### Table of mean nearest-neighbour distance and formation energy for crystals of space group Cm

Below are 8 crystals of space group Cm. For each, the table gives mean nearest-neighbour distance and formation energy as calculated with MACE-MPA-0 in MACE.

```
crystal        mean nearest-neighbour distance (Å)  formation energy (eV/atom)
Si8GeSnPb2                                   2.443                       0.223
Si5Ge2Sn                                     2.417                       0.068
Co2Ni4PtIrSi8                                2.316                      −0.558
GaInO3                                       1.975                      −1.782
Ge2BiSbTe2Se3                                2.698                      −0.193
Ge3Sn                                        2.529                       0.045
BaSrAlGa7                                    2.783                      −0.427
Ta3WSi4Ge4                                   2.686                      −0.241
```

The mean nearest-neighbour distance of BaSrAlGa7 is 2.783 Å, the largest here. The mean nearest-neighbour distance of GaInO3 is 1.975 Å, the smallest here. There is no clear link between formation energy and mean nearest-neighbour distance here.